Results on band gap, mean nearest-neighbour distance and effective electron mass for crystals that contain germanium

Listed below are the band gap, mean nearest-neighbour distance and effective electron mass of 8 crystals that contain germanium. All values are calculated, with TPSS as the method and VASP 6.6.1 as the program.

| crystal | band gap (eV) | mean nearest-neighbour distance (Å) | electron mass (mₑ) |
|---|---|---|---|
| RbGeI3 (cubic perovskite) | 0.6 | 3.202 | 0.104 |
| KGeI3 (cubic perovskite) | 0.6 | 3.189 | 0.097 |
| NaGeI3 (cubic perovskite) | 0.5 | 3.164 | 0.085 |
| KGeSb (P6_3mc) | 0.4 | 2.965 | 0.075 |
| HfTiGe2O6 (Fm-3m) | 1.8 | 2.118 | 0.274 |
| GeC (R3m) | 1.9 | 2.001 | 0.336 |
| ZnGeO3 (R3c) | 1.5 | 1.921 | 0.206 |
| GeO2 (Pbca) | 2.2 | 1.880 | 0.236 |

On the whole, effective electron mass and band gap move in the same direction across the table, although individual crystals depart from this. The comparison of HfTiGe2O6 with GeO2 runs against this tendency. Although the effective electron mass of HfTiGe2O6 is larger, at 0.274 mₑ compared with 0.236 mₑ, its band gap of 1.8 eV is smaller than the 2.2 eV of GeO2. At the upper end of the range, GeC reaches an effective electron mass of 0.336 mₑ. At the lower end stands KGeSb, with 0.075 mₑ.